# Computed minimum direct gaps of crystals of space group R-3

We calculate the minimum direct gaps of 15 crystals of space group R-3 with PBE in Quantum ESPRESSO 7.5 and collect the values in the table below. Before these calculations, PBEsol relaxes the crystal structures. The formula alone fixes the mean atomic mass, so it is not a calculated result.

```
crystal	mean atomic mass (u)	minimum direct gap (eV)
La2SnPbO6	70.0	2.9
SnPbBi2O6	84.0	1.7
ZnSnO3	46.4	1.6
NaNbO3	32.8	4.2
Ba2LaTaO6	69.1	3.9
KBrF6	29.1	4.0
TaNbAg2O6	58.6	1.6
CdTiO3	41.7	3.2
MgTiO3	24.0	3.7
SnPb6Te7	161.1	0.5
Al2O3	20.4	6.0
CaMgC2O6	18.4	5.5
Li8HfO6	22.0	5.8
MgSiO3	20.1	6.3
LiAsF6	24.5	5.3
```

Of all entries, MgSiO3 reaches the largest minimum direct gap (6.3 eV), while SnPb6Te7 stays at the smallest (0.5 eV). The table shows a tendency for the minimum direct gap to decrease as the mean atomic mass increases.

Compare NaNbO3 with MgTiO3: NaNbO3 has the higher mean atomic mass (32.8 u versus 24.0 u) but the larger minimum direct gap (4.2 eV versus 3.7 eV). The mean minimum direct gap is 1.7 eV for the 4 crystals that contain tin and 4.5 eV for all others.